**Elemental crystals and their volume per atom, maximum zone-centre phonon frequency without LO shift and bulk modulus**

The calculations cover 12 elemental crystals. They were run with PBEsol in GPAW 26.7.0. The table collects the resulting volume per atom, maximum zone-centre phonon frequency without LO shift and bulk modulus.

| crystal | structure | volume per atom (Å³) | max. phonon at Γ, no LO shift (cm⁻¹) | bulk modulus (GPa) |
|---|---|---|---|---|
| C | P6_3/mmc | 5.62 | 1317 | 451.64 |
| Mg | P6_3/mmc | 22.48 | 256 | 36.96 |
| C | diamond | 5.60 | 1307 | 451.07 |
| Al | P6_3/mmc | 16.28 | 316 | 81.77 |
| Sn | I4_1/amd | 26.68 | 134 | 57.42 |
| C | R-3 | 5.53 | 1253 | 389.29 |
| Si | diamond | 20.13 | 509 | 93.62 |
| Rb | hcp | 86.36 | 48 | 2.97 |
| Au | hcp | 17.31 | 146 | 171.91 |
| Si | Ia-3 | 18.05 | 458 | 92.23 |
| Ge | R-3 | 20.58 | 270 | 65.01 |
| Ge | Ia-3 | 20.97 | 253 | 66.33 |

The range of the bulk modulus runs from 2.97 GPa for Rb to 451.64 GPa for C (P6_3/mmc). Look at the volume per atom and the bulk modulus side by side. Where the volume per atom is larger, the bulk modulus is mostly lower. One exception is C (P6_3/mmc) against C (R-3). C (P6_3/mmc) has the larger volume per atom (5.62 Å³ against 5.53 Å³). Yet its bulk modulus is higher: 451.64 GPa against 389.29 GPa. The 3 crystals that contain carbon have a mean bulk modulus of 430.67 GPa. The others have a mean of 74.25 GPa.